Calculated change in volume per atom and distance to the site's neighbours for point defects in crystals that contain silicon

The table lists the change in volume per atom and distance to the site's neighbours of 15 point defects in crystals that contain silicon. All values were calculated with PBEsol in GPAW.

| crystal | crystal structure | defect | change in volume (%) | mean distance to neighbours (Å) |
|---|---|---|---|---|
| BaPtSi3 | I4mm | Ca-doped, cell of 25 atoms | -1.9 | 3.30 |
| ZrCo2Si2 | I4/mmm | Hf-doped, cell of 25 atoms | -0.2 | 2.95 |
| TiSi | Cmmm | 25% Ge, +1.2% biaxial strain in the (100) plane | 1.3 | 2.74 |
| WMoSi2Ge2 | P4mm | 6.25% Ga | 0.0 | 2.67 |
| SiGeSn2 | Pmm2 | 12.5% As | -1.5 | 2.65 |
| Si3Ge4Sn | P-43m | Al-doped, cell of 32 atoms | -1.1 | 2.44 |
| Si2Ge3C | P3m1 | 16.7% Al | -0.4 | 2.43 |
| SiGe5C2 | P3m1 | As-doped, cell of 32 atoms | 0.5 | 2.39 |
| V5SiB2 | I4/mcm | 25% Cl | 2.9 | 2.29 |
| VSiC2 | R3m | Sc-doped, cell of 28 atoms | 2.2 | 2.16 |
| Si3GeO8 | Cmmm | F-doped, cell of 24 atoms | 3.4 | 2.00 |
| Si2Ge3Sn | I-4m2 | 16.7% C | -10.8 | 2.00 |
| Si5SnC6 | P3m1 | 4.17% N | -0.4 | 1.95 |
| SiC | wurtzite | 25% N | -1.8 | 1.89 |
| Si2GeN4 | Cc | 25% B | -5.1 | 1.61 |

Sorting by change in volume per atom gives no clear order in the distance to the site's neighbours. Ca-doped BaPtSi3 has the largest distance to the site's neighbours in the table, 3.30 Å. Si2GeN4 with 25% B has the smallest distance to the site's neighbours, 1.61 Å.